We calculated the density of states near the Fermi level, maximum zone-centre phonon frequency without LO shift, volume per atom and minimum optical phonon frequency of 12 crystals of space group P-6m2 with LDA in SIESTA 5.4.2 and list the results below.

\begin{tabular}{lrrrr}
\hline
crystal & DOS within 0.2 eV of the Fermi level (states/eV per atom) & max. phonon at Γ, no LO shift (cm⁻¹) & volume per atom (Å³) & min. optical phonon at Γ (cm⁻¹) \\
\hline
CuSiN2 & 0.254 & 836.07 & 10.28 & -238.84 \\
TaCo6W & 0.928 & 319.87 & 11.06 & 116.59 \\
InBC & 0.220 & 1004.14 & 11.73 & -124.29 \\
NbMoS4 & 0.430 & 449.54 & 17.44 & 36.69 \\
TaMoS4 & 0.388 & 451.26 & 17.57 & 32.12 \\
AgHgN & 0.104 & 628.35 & 17.76 & 49.23 \\
HfNb3 & 1.313 & 237.45 & 18.33 & -93.78 \\
GaBSbN & 0.061 & 911.34 & 18.88 & -229.45 \\
NbWSe4 & 0.466 & 313.10 & 20.32 & 26.53 \\
PtMoTe4 & 0.404 & 269.65 & 24.47 & 30.35 \\
Mg2Bi & 0.500 & 224.81 & 25.22 & -45.70 \\
WSnTe4 & 0.387 & 232.20 & 26.86 & 14.72 \\
\hline
\end{tabular}

The lowest density of states near the Fermi level, 0.061 states/eV per atom, belongs to GaBSbN, and the highest, 1.313 states/eV per atom, to HfNb3. The maximum zone-centre phonon frequency without LO shift broadly decreases as the density of states near the Fermi level increases across the table. TaCo6W is an exception: its density of states near the Fermi level is higher than that of WSnTe4 (0.928 states/eV per atom against 0.387 states/eV per atom), yet its maximum zone-centre phonon frequency without LO shift is higher (319.87 cm⁻¹ against 232.20 cm⁻¹). The 3 crystals that contain nitrogen have a mean density of states near the Fermi level of 0.140 states/eV per atom, the others one of 0.560 states/eV per atom.

Negative entries in the phonon table denote imaginary frequencies. Any such entry indicates that the structure is unstable in the given form.